**Worked example: volume per atom, band gap and density of crystals that contain scandium**

The volume per atom, band gap and density of 19 crystals that contain scandium appear in the table that follows. They come from calculations with PBEsol, carried out in VASP 6.6.1. The mean atomic mass is simply worked out from the formula, and so stands apart from the calculated values.

```
crystal             volume per atom (Å³)  band gap (eV)  density (g/cm³)  mean atomic mass (u)
ScAl2InN4 (I-4m2)                 10.236            1.9            5.471                  33.7
La2YScO6 (P-3m1)                  15.829            1.6            5.326                  50.8
Sc2Ga3InN6 (Pm)                   10.565            0.4            6.522                  41.5
ScTiCu2 (P4/mmm)                  15.292            0.0            5.970                  55.0
LaScO3 (C2/m)                     15.960            2.9            4.824                  46.4
YSc2 (R-3m)                       25.798            0.0            3.837                  59.6
LaSc2AlO6 (R32)                   12.176            3.5            4.798                  35.2
LaSc2TiO6 (R3)                    12.304            0.0            5.030                  37.3
ScGe2SbTe2 (P4mm)                 23.123            0.0            6.788                  94.5
Ba2Sc4ZrNbO12 (Pm)                12.481            0.0            5.525                  41.5
Mg4Sc (I4/m)                      22.631            0.0            2.086                  28.4
LiScAl6 (Fm-3m)                   16.560            0.0            2.680                  26.7
Sc2ZnSe4 (spinel)                 23.180            0.0            4.822                  67.3
ScAlInN3 (C2/c)                   10.780            1.9            5.874                  38.1
YScGaAu (P4_2/mmc)                20.565            0.0            8.086                 100.1
LuSc3N (Pm-3m)                    18.910            0.0            5.688                  64.8
Sc3AlO6 (R3)                      10.737            4.3            3.988                  25.8
ScGaSb2 (R-3m)                    23.958            0.0            6.207                  89.5
ScGa3O6 (P-3m1)                   10.644            2.4            5.462                  35.0
```

The volume per atom and the band gap broadly move in opposite directions: the crystals with a larger volume per atom are, for the most part, those with a smaller band gap. This does not hold for every pair. Although the volume per atom of LaScO3 (15.960 Å³) is larger than that of Sc2Ga3InN6 (10.565 Å³), the band gap of LaScO3 is larger: 2.9 eV against 0.4 eV. Of all the crystals listed, YSc2 has the largest volume per atom (25.798 Å³) and ScAl2InN4 the smallest (10.236 Å³). The volume per atom hardly distinguishes LaSc2AlO6 (12.176 Å³) from LaSc2TiO6 (12.304 Å³), yet their band gaps differ markedly, at 3.5 eV and 0.0 eV.

Band gaps obtained with PBEsol tend to be smaller than the measured gaps.